Computed volume per atom and density for crystals of four elements

This report covers 11 crystals of four elements. Their volume per atom and density were obtained from PET-OMat-S+D3(BJ) calculations carried out in UPET and are given in the following table.

```
crystal      structure  volume per atom (Å³)  density (g/cm³)
Zr2HfSiO8         C2/m                  11.4             6.26
LiAgB2S4           I-4                  15.1             3.65
Sc2Al2GaSb5         Cm                  31.1             4.39
AlIn3As2P2          Pm                  25.5             4.75
AlIn3As2P2        Amm2                  25.5             4.75
AlGa4InP6           R3                  21.0             3.99
GaIn2SbAs2        Imm2                  28.6             5.53
Rb2Au2ICl5          P1                  31.1             4.64
Mg2ZnSi3N6          Cm                  10.7             3.66
WMo3Se2S6         P3m1                  18.0             6.31
Rb2SI3Br3          R3m                  35.1             4.33
```

The density ranges from 3.65 g/cm³ for LiAgB2S4 to 6.31 g/cm³ for WMo3Se2S6. A comparison of density and volume per atom across the table reveals no clear trend. For reference, the density follows from dividing the mean atomic mass by the volume per atom. A factor of 1.6605 converts the quotient from u/Å³ to g/cm³.